Listed below are the band gap and volume per atom of 13 crystals that contain zinc, as calculated with PBEsol in VASP 6.6.1. No calculation is needed for the mean atomic mass, which follows from the formula alone.

| crystal | band gap (eV) | mean atomic mass (u) | volume per atom (Å³) |
|---|---|---|---|
| ZnCuAg (Imma) | 0.0 | 78.9 | 15.2 |
| V4Zn5 (I4/mmm) | 0.0 | 59.0 | 13.4 |
| MgZnSn2As4 (I-42m) | 0.0 | 78.3 | 26.2 |
| ZnInCdPt (P4mm) | 0.0 | 121.9 | 17.6 |
| NbZn2Ni9 (P4/mmm) | 0.0 | 62.7 | 11.2 |
| ZnBe2 (C2/c) | 0.0 | 27.8 | 9.9 |
| Zn3FeC4 (Immm) | 0.0 | 37.5 | 9.8 |
| Mn2ZnO4 (I4_1/a) | 0.0 | 34.2 | 10.6 |
| ZrZn2 (cubic Laves) | 0.0 | 74.0 | 16.1 |
| Zn3CdSn2O8 (Imm2) | 0.7 | 48.1 | 12.3 |
| Zn3GaBN4 (Cc) | 0.7 | 37.0 | 12.4 |
| Zn5PbSe4S2 (Cm) | 0.8 | 76.2 | 23.1 |
| Y3ZnTlP4 (P-43m) | 0.9 | 73.4 | 29.0 |

A larger volume per atom usually goes with a higher mean atomic mass in this table, with some exceptions. One exception is Y3ZnTlP4: its volume per atom is larger than that of ZnCuAg (29.0 Å³ against 15.2 Å³), yet its mean atomic mass is lower, at 73.4 u against 78.9 u. The largest volume per atom in the table belongs to Y3ZnTlP4, at 29.0 Å³, and the smallest to Zn3FeC4, at 9.8 Å³.